Here we have 10 crystals of the ReO3 type, and for each one the table lists the lattice parameter a and elastic constant C44, all calculated with r2SCAN in VASP 6.6.1.

<table>
<tr><th>crystal</th><th>a (Å)</th><th>C44 (GPa)</th></tr>
<tr><td>WO3</td><td>3.7984</td><td>73</td></tr>
<tr><td>ReO3</td><td>3.7657</td><td>72</td></tr>
<tr><td>OsO3</td><td>3.7472</td><td>70</td></tr>
<tr><td>MoO3</td><td>3.7887</td><td>68</td></tr>
<tr><td>WS3</td><td>4.6571</td><td>26</td></tr>
<tr><td>WSe3</td><td>4.9059</td><td>19</td></tr>
<tr><td>ScF3</td><td>4.0415</td><td>18</td></tr>
<tr><td>YF3</td><td>4.3502</td><td>10</td></tr>
<tr><td>YBr3</td><td>5.5627</td><td>7</td></tr>
<tr><td>BiF3</td><td>4.5195</td><td>6</td></tr>
</table>

There's a trend here: go to a larger lattice parameter a and the elastic constant C44 tends to be lower. Not every pair fits. With 3.7984 Å, WO3 has a larger lattice parameter a than OsO3 (3.7472 Å), and still its elastic constant C44 of 73 GPa is higher than that of OsO3, 70 GPa. Nothing in the table has an elastic constant C44 above that of WO3, 73 GPa, or below that of BiF3, 6 GPa. Look at this series, where one element moves down its group and nothing else changes: WO3 73 GPa, WS3 26 GPa, WSe3 19 GPa. The elastic constant C44 goes down every time. On average, the 4 crystals that contain oxygen come to an elastic constant C44 of 71 GPa, while the remaining crystals average 14 GPa.